# Computed density and volume per atom of crystals that contain zinc

Here we list density and volume per atom for 15 crystals that contain zinc. The calculations used PET-OMAD-S and were run in UPET 0.3.1. The mean atomic mass is given by the formula of each crystal. It is not a result of the calculations.

```
crystal	structure	mean atomic mass (u)	density (g/cm³)	volume per atom (Å³)
CaZn3S4	P3m1	46	3.5	21.50
MgZnO2	Pm	30	4.3	11.87
Zn3P2	Ia-3	52	4.8	17.92
ZnAl	Cmmm	46	4.8	15.86
Zn2Cd2SeS3	P3m1	66	4.9	22.66
CaZnO2	Pmmn	34	5.0	11.51
MgZn5O6	P-4m2	37	5.2	11.82
Zn4TeSe2S	I-42m	72	5.3	22.80
MgZn2Cd2Te5	Imm2	102	5.4	31.48
ZnN	zinc blende	40	5.7	11.49
Zn4SeO3	P-43m	49	5.8	13.94
Sr2ZnMoO6	I4/m	43	5.9	12.27
ZnSiBi2	I-42d	128	7.0	30.11
ZnCuW2O8	P2	52	8.0	10.83
TiZn2Ir	P4/mmm	93	10.9	14.07
```

Crystals with a larger volume per atom mostly have a higher mean atomic mass as well. There are exceptions. The trend does not hold for Sr2ZnMoO6 and ZnCuW2O8. Volume per atom: 12.27 Å³ for Sr2ZnMoO6, 10.83 Å³ for ZnCuW2O8. Mean atomic mass: 43 u for Sr2ZnMoO6, 52 u for ZnCuW2O8. So Sr2ZnMoO6 has the larger volume per atom, but its mean atomic mass is lower.

Zn4SeO3 and TiZn2Ir have nearly the same volume per atom (13.94 Å³ and 14.07 Å³). Their mean atomic mass differs clearly: 49 u against 93 u. The largest volume per atom belongs to MgZn2Cd2Te5 (31.48 Å³). The smallest volume per atom belongs to ZnCuW2O8 (10.83 Å³). The 6 crystals that contain oxygen have a mean volume per atom of 12.04 Å³. The others have a mean of 20.88 Å³.